The table below gives the density, effective hole mass and volume per atom of 9 crystals that contain silver. All values were obtained from r2SCAN+SOC calculations carried out in the unnamed plane-wave code.

```
crystal              density (g/cm³)  hole mass (mₑ)  volume per atom (Å³)
AgTcO4 (I4_1/a)                5.525            2.39                13.513
VAg3O4 (I-42m)                 6.005            1.59                15.157
Sc3AgAs2Se2 (P-4m2)            4.099            1.03                27.880
TlAgS (Pnma)                   7.870            0.93                24.215
TlAgTe (Pnma)                  8.582            0.56                28.370
VAg3Te4 (P-43m)                5.592            0.45                32.850
Al3AgAs2Se2 (P-4m2)            4.332            0.39                23.792
Mg2GaAgTe4 (I-42m)             4.737            0.31                32.278
CdAg2SiTe4 (I-42m)             5.694            0.14                31.591
```

Broadly speaking, the volume per atom and the effective hole mass move in opposite directions: where the former is larger, the latter is usually smaller. The comparison of Sc3AgAs2Se2 with Al3AgAs2Se2 runs counter to this trend. Although Sc3AgAs2Se2 has the larger volume per atom of the two (27.880 Å³ against 23.792 Å³), its effective hole mass is larger (1.03 mₑ against 0.39 mₑ). The same holds for VAg3Te4 relative to CdAg2SiTe4. Although the volume per atom of VAg3Te4 (32.850 Å³) is larger than that of CdAg2SiTe4 (31.591 Å³), the effective hole mass of VAg3Te4 (0.45 mₑ) is larger than that of CdAg2SiTe4 (0.14 mₑ).